### Calculated density of states near the Fermi level, density, formation energy and volume per atom of crystals that contain arsenic

This table gives calculated density of states near the Fermi level, density, formation energy and volume per atom for 13 crystals that contain arsenic. The method is LDA, and the calculations were done in SIESTA 5.4.2.

| crystal | structure | DOS within 0.2 eV of the Fermi level (states/eV per atom) | density (g/cm³) | formation energy (eV/atom) | volume per atom (Å³) |
|---|---|---|---|---|---|
| AlSbAs2 | P-4m2 | 0.339 | 4.543 | 0.0547 | 27.283 |
| AlIn2Sb2As | P3m1 | 0.037 | 5.318 | -0.1281 | 29.927 |
| Ga5As4N | R3m | 0.075 | 5.438 | -0.2490 | 20.225 |
| ZrZn4As2P2 | P4/mmm | 0.173 | 5.599 | -0.2505 | 18.604 |
| GaInSbAs | P3m1 | 0.100 | 5.621 | -0.0870 | 28.156 |
| Li2AuAsTe4 | P-42m | 0.436 | 5.717 | -0.1537 | 28.908 |
| As4Te3 | R-3m | 0.084 | 6.435 | 0.0079 | 25.160 |
| TaAsCl | P-6m2 | 0.470 | 8.618 | -0.6757 | 18.711 |
| HfTiCuAs3 | Pmm2 | 0.455 | 8.736 | -0.6479 | 16.305 |
| ScTaGa2As2 | F222 | 0.388 | 8.740 | -0.4644 | 16.314 |
| ScTaCd2As2 | F222 | 0.748 | 9.205 | -0.1468 | 18.058 |
| TaAsBr | P-6m2 | 0.525 | 9.360 | -0.4989 | 19.855 |
| IrAs | NiAs type | 0.541 | 13.700 | 0.0211 | 16.190 |

The density of states near the Fermi level mostly follows the density. A higher density usually comes with a higher density of states near the Fermi level. As4Te3 and AlSbAs2 go against this. Although As4Te3 has the higher density of the two (6.435 g/cm³ and 4.543 g/cm³), its density of states near the Fermi level of 0.084 states/eV per atom is lower than the 0.339 states/eV per atom of AlSbAs2. ScTaGa2As2 and TaAsCl also go against the tendency. ScTaGa2As2 has the higher density (8.740 g/cm³ against 8.618 g/cm³), yet its density of states near the Fermi level is lower than that of TaAsCl: 0.388 states/eV per atom against 0.470 states/eV per atom. Taken as a group, the 3 crystals that contain antimony have a mean density of 5.161 g/cm³. The remaining crystals have a mean of 8.155 g/cm³.

Volumes calculated with LDA tend to be slightly smaller than measured ones. Densities therefore come out slightly too high.